## Calculated work function, density of states near the Fermi level and mean nearest-neighbour distance of films that contain tungsten

This step of the workflow collects the work function, density of states near the Fermi level and mean nearest-neighbour distance of 9 films that contain tungsten, each calculated with PBE using the unnamed plane-wave code.

\begin{tabular}{lrrrrr}
\hline
crystal & crystal structure & film & work function (eV) & DOS within 0.2 eV of the Fermi level (states/eV per atom) & mean nearest-neighbour distance (Å) \\
\hline
IrWO5(110) & Amm2 & 5.5 Å & 7.30 & 0.6 & 1.7755 \\
WMoSi2Ge2(100) & Cmmm & 4.7 Å & 4.62 & 0.7 & 2.6102 \\
WP(001) & Pnma & 6.3 Å & 4.87 & 0.8 & 2.4585 \\
RuW2Mo4(001) & – & 10 Å, Ru at the surface & 4.25 & 0.9 & 2.6248 \\
W5Mo(010) & Cmmm & 6.8 Å & 4.83 & 0.9 & 2.6971 \\
TaW3(0001) & R-3m & 5.6 Å & 4.02 & 1.0 & 2.5853 \\
Nb3WSi8(010) & Immm & 4.1 Å & 4.41 & 1.0 & 2.5042 \\
W5Mo2(100) & Fmmm & 4.8 Å & 4.17 & 1.0 & 2.5651 \\
CoW(11-20) & WC type & 4.0 Å & 4.21 & 1.1 & 2.4640 \\
\hline
\end{tabular}

Of the crystals in the table, CoW(11-20) has the highest density of states near the Fermi level, at 1.1 states/eV per atom, and IrWO5(110) has the lowest, at 0.6 states/eV per atom. The density of states near the Fermi level mostly runs against the work function, so that a larger work function tends to come with a lower density of states near the Fermi level. TaW3(0001) and CoW(11-20) are one counterexample. The work function of CoW(11-20) (4.21 eV) is larger than that of TaW3(0001) (4.02 eV), but the density of states near the Fermi level of CoW(11-20) (1.1 states/eV per atom) is higher than that of TaW3(0001) (1.0 states/eV per atom).